Listed below are the mean nearest-neighbour distance, surface energy and work function of 15 films with (010) faces, as calculated in GPAW with PBE.

| crystal | crystal structure | film | mean nearest-neighbour distance (Å) | surface energy (J/m²) | work function (eV) |
|---|---|---|---|---|---|
| CuAuSn8(010) | C222 | 17.7 Å | 2.79 | 0.3 | 3.996 |
| Al3Ag(010) | C2/m | 4.4 Å | 2.77 | 0.9 | 4.243 |
| TaNbAl6(010) | C2/m | 5.8 Å | 2.71 | 2.0 | 4.397 |
| Al7Cu(010) | Cmmm | 5.8 Å | 2.68 | 0.9 | 4.013 |
| Ga(010) | Cmce | 11.6 Å | 2.65 | 0.8 | 4.359 |
| TiSi(010) | Cmmm | 6.3 Å | 2.64 | 1.1 | 3.571 |
| PdTeSe(010) | P2_1/c | 12.8 Å | 2.60 | 0.3 | 4.813 |
| TaNbGa6(010) | C2/m | 3.8 Å | 2.59 | 1.5 | 4.229 |
| WMo(010) | Cmmm | 4.5 Å | 2.58 | 2.9 | 4.503 |
| WSiGe(010) | Cmmm | 4.0 Å | 2.57 | 1.8 | 4.463 |
| HfPdSi(010) | Pnma | 7.8 Å | 2.54 | 2.2 | 4.326 |
| NbVAs4(010) | Cm | 8.4 Å | 2.53 | 1.5 | 4.488 |
| FeCo(010) | Cmmm | 16.2 Å | 2.44 | 2.3 | 4.881 |
| Pt2SiGe(010) | P2_1/m | 7.3 Å | 2.42 | 1.2 | 4.692 |
| TaNbP4(010) | Cm | 4.9 Å | 2.39 | 1.9 | 4.467 |

As a general tendency, rather than a rule, the crystals with a larger work function are those with a smaller mean nearest-neighbour distance. Compared with TiSi(010), Al3Ag(010) has the larger work function (4.243 eV against 3.571 eV) and nevertheless the larger mean nearest-neighbour distance (2.77 Å against 2.64 Å), contrary to the tendency. The largest work function in the table belongs to FeCo(010), at 4.881 eV, while the smallest is that of TiSi(010), at 3.571 eV.